**Density, band gap and volume per atom of crystals that contain yttrium**

Here we have 9 crystals that contain yttrium, and for each one the density, band gap and volume per atom were calculated with PBEsol, using VASP.

| crystal | density (g/cm³) | band gap (eV) | volume per atom (Å³) |
|---|---|---|---|
| Y3CCl5 (P-62m) | 3.74 | 0.94 | 22.5 |
| YHO2 (Pmn2_1) | 4.50 | 4.97 | 11.2 |
| YAl3N4 (Pmmm) | 4.68 | 1.54 | 10.0 |
| YSc3AlN5 (Imm2) | 4.69 | 0.15 | 11.4 |
| YAl3Ru2 (P6/mmm) | 6.14 | 0.00 | 16.8 |
| Y2ScIn3N6 (C2) | 6.96 | 1.37 | 12.9 |
| Y2InPdSn4 (P4/mmm) | 7.92 | 0.00 | 22.9 |
| LuYFe4 (F-43m) | 9.17 | 0.00 | 14.7 |
| YAgPt2O4 (I4/mmm) | 10.51 | 0.00 | 12.9 |

Looking across the table, a larger band gap tends to come with a lower density. An exception is YAl3N4: its band gap is larger than that of Y3CCl5 (1.54 eV against 0.94 eV), yet its density is higher (4.68 g/cm³ against 3.74 g/cm³). Another exception shows up when you put Y2ScIn3N6 next to YSc3AlN5. The band gap of Y2ScIn3N6 is larger, 1.37 eV to 0.15 eV, while its density is higher, 6.96 g/cm³ to 4.69 g/cm³. With PBEsol, the calculated band gaps are usually smaller than the measured values.